### Results for crystals that contain caesium: band gap, mean nearest-neighbour distance and bulk modulus

The table lists the band gap, mean nearest-neighbour distance and bulk modulus of 12 crystals that contain caesium, calculated with LDA in SIESTA.

```
crystal	band gap (eV)	mean nearest-neighbour distance (Å)	bulk modulus (GPa)
CsBi2 (cubic Laves)	0.00	3.5911	35
CsNa2Bi (Heusler)	0.16	3.4538	20
CsNa2Sb (Heusler)	0.61	3.4000	22
CsNa2As (Heusler)	0.65	3.2641	24
Cs2CdPbI6 (Fm-3m)	0.91	3.1780	25
CsLiSe (P4/nmm)	2.43	2.9114	25
CsHgCl3 (cubic perovskite)	0.00	2.8257	42
CsCdCl3 (cubic perovskite)	1.62	2.7815	42
Cs2CdPbF6 (Fm-3m)	3.60	2.4103	68
CsSbO3 (cubic perovskite)	0.00	2.2383	125
CsNbO3 (cubic perovskite)	1.22	2.2042	197
CsAlO2 (Fd-3m)	4.63	2.1364	106
```

In general, the bulk modulus was lower where the mean nearest-neighbour distance was larger. CsBi2 and CsNa2As went against this tendency. CsBi2 had the larger mean nearest-neighbour distance (3.5911 Å against 3.2641 Å), yet its bulk modulus (35 GPa) was higher than that of CsNa2As (24 GPa). For CsSbO3 the mean nearest-neighbour distance was 2.2383 Å and the bulk modulus 125 GPa. For CsNbO3 the mean nearest-neighbour distance was close, at 2.2042 Å, but the bulk modulus was 197 GPa.